# Calculated distance to the site's neighbours and change in volume per atom of point defects in crystals that contain nitrogen

For 11 point defects in crystals that contain nitrogen, the distance to the site's neighbours and change in volume per atom were obtained from r2SCAN+D4 calculations carried out with the unnamed plane-wave code, and the results are collected in the following table.

| crystal | crystal structure | defect | mean distance to neighbours (Å) | change in volume (%) |
|---|---|---|---|---|
| BaCuN | C2/c | P-doped, cell of 36 atoms | 2.126 | 3.389 |
| GaN | zinc blende | F-doped, cell of 32 atoms | 2.231 | 1.617 |
| CdCN2 | R-3m | 6.25% Ga | 2.097 | −1.349 |
| Li4HN | I4_1/a | O-doped, cell of 60 atoms | 2.056 | −0.359 |
| InN | wurtzite | Se-doped, cell of 48 atoms | 2.092 | 0.206 |
| B3PC6N2 | P1 | O-doped, cell of 48 atoms | 1.744 | 0.990 |
| SiN2 | Pa-3 | B-doped, cell of 48 atoms | 1.852 | −0.953 |
| BN | wurtzite | Cl-doped, cell of 72 atoms | 1.846 | 2.356 |
| Zn3N2 | Ia-3 | C-doped, cell of 40 atoms | 2.069 | 0.318 |
| AlGa3PN3 | Cm | 16.7% Zn | 2.109 | −1.595 |
| AlGaAsN | Pmm2 | 25% C | 1.984 | 0.919 |

The distance to the site's neighbours ranges from 1.744 Å for O-doped B3PC6N2 to 2.231 Å for F-doped GaN. In these data the distance to the site's neighbours shows no consistent dependence on the change in volume per atom.